Here we look at 11 crystals of space group I-42m that contain arsenic. Their lattice parameter a, elastic constant C13 and elastic constant C33, as listed below, are results of calculations with PBEsol, performed in GPAW 26.7.0.

```
crystal     a (Å)  C13 (GPa)  C33 (GPa)
Ga2CdGeAs4  5.808       50.0       94.0
Al4As3P     5.632       57.4      112.5
Al4Sb2AsP   5.859       48.8       96.2
Al4SbAs3    5.804       50.5       99.3
Ga2CdSiAs4  5.776       52.8       98.8
Ga2CdSnAs4  5.875       48.3       90.7
Ga2CdPbAs4  5.900       46.1       84.9
In2CdSiAs4  5.975       49.6       83.0
Al4Sb3As    6.036       43.9       86.5
Al4SbAs2P   5.752       53.4      103.5
B4Sb2AsP    4.920       69.8      246.0
```

Among these crystals, the lattice parameter a is largest for Al4Sb3As and smallest for B4Sb2AsP, with values of 6.036 Å and 4.920 Å respectively. The table suggests an inverse connection between lattice parameter a and elastic constant C33. Crystals with a larger lattice parameter a usually show a lower elastic constant C33.

The tendency does not hold for every pair. Compare Al4Sb2AsP and Ga2CdGeAs4: Al4Sb2AsP has the larger lattice parameter a (5.859 Å against 5.808 Å), while its elastic constant C33 is higher (96.2 GPa against 94.0 GPa). The series Ga2CdSiAs4 5.776 Å, Ga2CdGeAs4 5.808 Å, Ga2CdSnAs4 5.875 Å, Ga2CdPbAs4 5.900 Å is instructive. Only one element changes, moving down a group of the periodic table, and the lattice parameter a rises at every step. If we separate the 4 crystals that contain phosphorus from the rest, we find an average lattice parameter a of 5.541 Å for this group and 5.882 Å for the remaining crystals.